### Band gaps of crystals that contain lanthanum

Listed are 10 crystals that contain lanthanum and their band gaps. The calculations used PBEsol and were carried out in SIESTA. Before these calculations, the structures had been relaxed with r2SCAN. The mean atomic mass comes from the formula alone, not from the calculations.

```
crystal	band gap (eV)	mean atomic mass (u)
Ba2LaSbO6 (R-3)	4.02	63
Ba2LaSbO6 (Fm-3m)	3.99	63
LaLuO3 (P3m1)	3.98	72
LaYAl2O6 (I-42m)	3.57	38
LaMgScO4 (Aem2)	3.42	39
LaTa3O9 (Pnma)	2.73	64
LaTiO3 (Pnma)	0.00	47
La2YO2 (I4/mmm)	0.00	80
LaBi (rock salt)	0.00	174
LaBC (I4mm)	0.00	54
```

Knowing the band gap of a crystal here says little about its mean atomic mass.